**Table of elastic constant C33, longitudinal speed of sound and density for crystals that contain tellurium**

Calculations with PBE+D3(BJ) in CP2K were carried out for 7 crystals that contain tellurium, and the resulting elastic constant C33, longitudinal speed of sound and density are collected below. The column of mean atomic mass is derived from the chemical formula alone.

```
crystal	structure	C33 (GPa)	longitudinal speed of sound (km/s)	density (g/cm³)	mean atomic mass (u)
ZnTe	wurtzite	94.8	3.76	5.615	96.5
LiInTe2	I-42d	43.4	3.08	4.885	94.2
CdHgTeS	P-4m2	56.1	3.07	6.484	118.2
Tl2Te5	I4/m	47.6	2.36	7.162	149.5
Cd4TeSe2S	P3m1	74.4	3.38	5.383	95.9
Bi2TeO2	I4/mmm	101.5	3.72	9.387	115.5
In2Te5	I4/m	58.6	2.71	6.050	123.9
```

The elastic constant C33 is highest for Bi2TeO2, with 101.5 GPa, and lowest for LiInTe2, with 43.4 GPa. Crystals with a higher longitudinal speed of sound tend to have a higher elastic constant C33 as well, though not without exceptions. The tendency does not hold for LiInTe2 compared with In2Te5. With longitudinal speed of sound values of 3.08 km/s and 2.71 km/s, their elastic constants C33 are 43.4 GPa and 58.6 GPa, so the elastic constant C33 of LiInTe2 is lower.